Computed values for crystals of three elements: Debye temperature, shear modulus and mean nearest-neighbour distance

Calculations with PET-MAD-S 1.6, performed in UPET, provide the Debye temperature, shear modulus and mean nearest-neighbour distance of 10 crystals of three elements, which are shown in the table.

| crystal | elastic Debye temperature (K) | shear modulus (GPa) | mean nearest-neighbour distance (Å) |
|---|---|---|---|
| Zr4CN3 (Pm-3m) | 655.62 | 149.22 | 2.313 |
| ReMoO6 (P4mm) | 535.31 | 85.96 | 1.816 |
| ZrHf3N4 (R-3m) | 478.58 | 130.48 | 2.258 |
| TaVSi2 (Pmmm) | 427.72 | 81.96 | 2.538 |
| ZnCd2N2 (I4/mmm) | 322.09 | 40.30 | 2.059 |
| PtSbAs (P2_13) | 298.29 | 64.26 | 2.578 |
| HfAgGe (I4/mmm) | 285.69 | 55.88 | 2.707 |
| Ga3In4As7 (C2) | 268.42 | 31.39 | 2.521 |
| TaNbPd2 (Pccm) | 256.10 | 46.02 | 2.698 |
| AuSbTe2 (R3m) | 166.08 | 19.60 | 2.888 |

The Debye temperature and the shear modulus tend to rise together: most crystals with a higher Debye temperature also have a higher shear modulus. Not every pair follows this rule. With 322.09 K against 285.69 K, ZnCd2N2 has a higher Debye temperature than HfAgGe, but its shear modulus is lower: 40.30 GPa compared with 55.88 GPa.

The mean shear modulus is 106.67 GPa among the 3 crystals that contain nitrogen and 55.01 GPa among those that do not. The shear modulus ranges from 19.60 GPa for AuSbTe2 to 149.22 GPa for Zr4CN3.